# Table of Debye temperature, Young's modulus and longitudinal speed of sound for crystals that contain chromium

The table lists the calculated Debye temperature, Young's modulus and longitudinal speed of sound of 7 crystals that contain chromium, obtained with PET-OMat-S in UPET 0.3.1. Mean atomic masses derive from the formulas, not from the calculations.

| crystal | structure | elastic Debye temperature (K) | mean atomic mass (u) | Young's modulus (GPa) | longitudinal speed of sound (km/s) |
|---|---|---|---|---|---|
| Ti3CrC2 | P6_3/mmc | 632.70 | 37 | 249.9 | 8.25 |
| Nb2CrN3 | P-6m2 | 695.04 | 47 | 395.6 | 7.99 |
| Cr4N3 | I4/mmm | 658.93 | 36 | 274.9 | 6.92 |
| NbCr2WN2 | P4mm | 544.68 | 68 | 355.1 | 6.87 |
| Cr3Si | Fm-3m | 542.18 | 46 | 227.4 | 6.56 |
| K2MgCrF6 | I4/mmm | 440.06 | 27 | 81.9 | 5.72 |
| Mn3CrCo4Ge4 | C2/m | 389.64 | 62 | 160.5 | 5.24 |

Crystals with a higher Debye temperature generally have a higher Young's modulus. Ti3CrC2 departs from this: its Debye temperature is higher than that of NbCr2WN2 (632.70 K against 544.68 K), yet its Young's modulus is lower (249.9 GPa against 355.1 GPa). The Debye temperature of NbCr2WN2 (544.68 K) is close to that of Cr3Si (542.18 K), while the Young's modulus is 355.1 GPa and 227.4 GPa respectively.